Below are the minimum direct gaps for 6 crystals that contain bismuth, calculated with vdW-DF-C09 as implemented in SIESTA. The geometries used here come from an earlier relaxation with PBE+D3(BJ). The mean atomic mass given in the table is derived from the formula alone.

| crystal | structure | mean atomic mass (u) | minimum direct gap (eV) |
|---|---|---|---|
| Bi2Sb2Te3Se3 | Cm | 128.1 | 0.226 |
| Bi2Te3 | R-3m | 160.2 | 0.268 |
| CuBiI2Br2 | P2/m | 114.4 | 0.335 |
| ScBiSb2Te3Se3 | Pm | 111.7 | 0.826 |
| AgBiSe2 | P3m1 | 118.7 | 1.065 |
| Al2Cu2Bi2S3Cl8 | P6_3/m | 57.6 | 1.280 |

The minimum direct gap is largest for Al2Cu2Bi2S3Cl8, at 1.280 eV, and smallest for Bi2Sb2Te3Se3, at 0.226 eV. There is a general tendency for the minimum direct gap to be smaller where the mean atomic mass is higher, with some exceptions. This does not hold for Bi2Te3 and Bi2Sb2Te3Se3: the mean atomic mass of Bi2Te3 is higher (160.2 u compared with 128.1 u), but its minimum direct gap is larger, 0.268 eV against 0.226 eV.